The values in this table are change in volume per atom, distance to the site's neighbours and substitution energy for 10 antimony-doped crystals, calculated in UPET 0.3.1 at the PET-OMat-S level.

| crystal | crystal structure | defect | change in volume (%) | mean distance to neighbours (Å) | substitution energy (eV) |
|---|---|---|---|---|---|
| LaRhSi3 | I4mm | Sb-doped, cell of 25 atoms | 2.697 | 2.781 | 0.6 |
| Si3GeSn2N8 | Pm | Sb-doped, cell of 28 atoms | 0.153 | 2.010 | 1.4 |
| SiGe2SnO8 | Imm2 | Sb-doped, cell of 36 atoms | 1.795 | 2.010 | 1.5 |
| Ga2TeSe2 | I4_1md | Sb-doped, cell of 30 atoms | -0.163 | 2.659 | 1.2 |
| Te5Se4 | P1 | Sb-doped, cell of 36 atoms | -1.214 | 2.941 | 0.2 |
| TaTeF2 | P4/mmm | Sb-doped, cell of 32 atoms | -0.133 | 2.660 | 0.9 |
| BeF2 | P6_222 | Sb-doped, cell of 27 atoms | 4.139 | 2.220 | 5.3 |
| CrAgSeS | R3m | Sb-doped, cell of 28 atoms | 2.639 | 2.773 | 1.4 |
| TiSe2O6 | P2_1/c | Sb-doped, cell of 36 atoms | 4.303 | 2.034 | 5.3 |
| HfSnS4 | Imma | Sb-doped, cell of 24 atoms | 0.622 | 2.630 | 0.6 |

On the whole, the distance to the site's neighbours goes down as the substitution energy goes up: where the substitution energy is higher, the distance to the site's neighbours is usually smaller. Sb-doped CrAgSeS goes against this. Its substitution energy is higher than that of Sb-doped HfSnS4 (1.4 eV against 0.6 eV), yet its distance to the site's neighbours is larger (2.773 Å against 2.630 Å). A similar case is Sb-doped BeF2 against Sb-doped Si3GeSn2N8. The substitution energy of Sb-doped BeF2 is higher (5.3 eV versus 1.4 eV), but its distance to the site's neighbours of 2.220 Å is larger than the 2.010 Å of Sb-doped Si3GeSn2N8. The defects are neutral, and their energies are for atoms exchanged with the pure elements.